## Computed mean nearest-neighbour distance and net spin moment per atom of crystals that contain nitrogen

Using the unnamed code and PBEsol, we determined the mean nearest-neighbour distance and net spin moment per atom of 11 crystals that contain nitrogen. The table summarizes these results. Values of the mean atomic mass were taken from the formula of each crystal rather than from the calculations.

<table>
<tr><th>crystal</th><th>structure</th><th>mean atomic mass (u)</th><th>mean nearest-neighbour distance (Å)</th><th>net moment per atom (μB)</th></tr>
<tr><td>MnTlCuN2</td><td>P-4m2</td><td>70</td><td>2.133</td><td>0.49</td></tr>
<tr><td>ZrTi2Cr2N5</td><td>R3m</td><td>36</td><td>2.086</td><td>0.46</td></tr>
<tr><td>Ti3Nb2Cr3N8</td><td>Pm</td><td>37</td><td>2.067</td><td>0.38</td></tr>
<tr><td>VNF</td><td>Cmmm</td><td>28</td><td>1.917</td><td>0.33</td></tr>
<tr><td>Fe2Mo2N</td><td>P4/mmm</td><td>64</td><td>2.057</td><td>0.19</td></tr>
<tr><td>HfVN2F2</td><td>Pm</td><td>49</td><td>1.970</td><td>0.17</td></tr>
<tr><td>Hf3VN4</td><td>Pmmm</td><td>80</td><td>2.188</td><td>0.14</td></tr>
<tr><td>LaVBN</td><td>P4/nmm</td><td>54</td><td>1.958</td><td>0.10</td></tr>
<tr><td>ZrTi2VN4</td><td>C2/m</td><td>37</td><td>2.067</td><td>0.07</td></tr>
<tr><td>Zr2Ti2VN5</td><td>Imm2</td><td>40</td><td>2.131</td><td>0.04</td></tr>
<tr><td>Zr3VMo2N6</td><td>P3m1</td><td>50</td><td>2.183</td><td>0.03</td></tr>
</table>

We found no systematic connection between the net spin moment per atom and the mean nearest-neighbour distance here. For the 7 crystals that contain vanadium, the mean net spin moment per atom came to 0.13 μB. For the remaining crystals it came to 0.38 μB.